## Crystals of space group R3m that contain sulfur: formation energy, minimum direct gap and effective electron mass

The table holds calculated formation energy, minimum direct gap and effective electron mass of 8 crystals of space group R3m that contain sulfur. Method: rev-vdW-DF2. Program: Quantum ESPRESSO 7.5.

| crystal | formation energy (eV/atom) | minimum direct gap (eV) | electron mass (mₑ) |
|---|---|---|---|
| Ge2Bi2Te4S | -0.16 | 0.7 | 0.2 |
| Ge2Sb2Te4S | -0.12 | 0.6 | 0.2 |
| CdPbSeS | -0.54 | 1.2 | 0.2 |
| GeSnTeS | -0.32 | 0.4 | 0.3 |
| Ge4SnTe2S3 | -0.27 | 0.5 | 0.3 |
| PbSnS2 | -0.39 | 0.9 | 0.4 |
| Al2SeS | -0.88 | 2.3 | 0.5 |
| WS2 | -0.97 | 1.9 | 0.6 |

A higher formation energy mostly goes with a smaller minimum direct gap. Ge2Bi2Te4S and GeSnTeS break the trend. The formation energy is higher for Ge2Bi2Te4S (-0.16 eV/atom) than for GeSnTeS (-0.32 eV/atom). The minimum direct gap is larger for Ge2Bi2Te4S (0.7 eV) than for GeSnTeS (0.4 eV).